# Bulk modulus, volume per atom and Poisson's ratio of crystals that contain tungsten

Below are bulk modulus, volume per atom and Poisson's ratio of 7 crystals that contain tungsten. The values come from PET-MAD-S 1.6+D3(BJ) calculations run in UPET.

| crystal | structure | bulk modulus (GPa) | volume per atom (Å³) | Poisson's ratio |
|---|---|---|---|---|
| Cs2NbW2SbO12 | C2/m | 120.7 | 15.32 | 0.2151 |
| W4Se5O3 | Cm | 50.8 | 17.41 | 0.2483 |
| WSeS | P-3m1 | 54.3 | 19.31 | 0.2496 |
| W2TeS3 | P-6m2 | 67.2 | 19.49 | 0.2280 |
| W2TeS3 | P-3m1 | 58.8 | 19.64 | 0.2674 |
| W2Mo2TeSe7 | P3m1 | 41.3 | 21.30 | 0.2312 |
| W2Mo2Te5S3 | Pm | 35.4 | 23.05 | 0.2260 |

Volume per atom is largest for W2Mo2Te5S3, at 23.05 Å³, and smallest for Cs2NbW2SbO12, at 15.32 Å³. Volume per atom and bulk modulus tend to move in opposite directions: where volume per atom is larger, bulk modulus is usually lower.

An exception: W2TeS3 (P-6m2) has a larger volume per atom than W4Se5O3 (19.49 Å³, 17.41 Å³), while its bulk modulus of 67.2 GPa is higher than the 50.8 GPa of W4Se5O3. For the 4 crystals that contain tellurium, the mean volume per atom comes to 20.87 Å³. The other crystals give 17.35 Å³.